Computed data for crystals of two elements: minimum direct gap and effective hole mass

For 6 crystals of two elements, the table gives the minimum direct gap and effective hole mass as calculated with LDA in FLEUR MaX-R8.1. The structures had been relaxed with r2SCAN+rVV10 before these calculations. The mean atomic mass follows from the formula and is not a calculated result.

```
crystal  structure  minimum direct gap (eV)  mean atomic mass (u)  hole mass (mₑ)
PtS2        P6_3mc                    0.958                    86           2.862
MoTe2     P6_3/mmc                    0.992                   117           1.478
BN             R3m                    4.560                    12           0.890
CsF      rock salt                    5.524                    76           1.747
InF      rock salt                    0.743                    67           0.198
MoSe2     P6_3/mmc                    1.387                    85           0.969
```

A larger effective hole mass mostly goes with a higher mean atomic mass. Compared with MoTe2, PtS2 has the larger effective hole mass (2.862 mₑ against 1.478 mₑ), yet its mean atomic mass is lower, at 86 u against 117 u. PtS2 has the largest effective hole mass in the table (2.862 mₑ), and InF has the smallest effective hole mass (0.198 mₑ).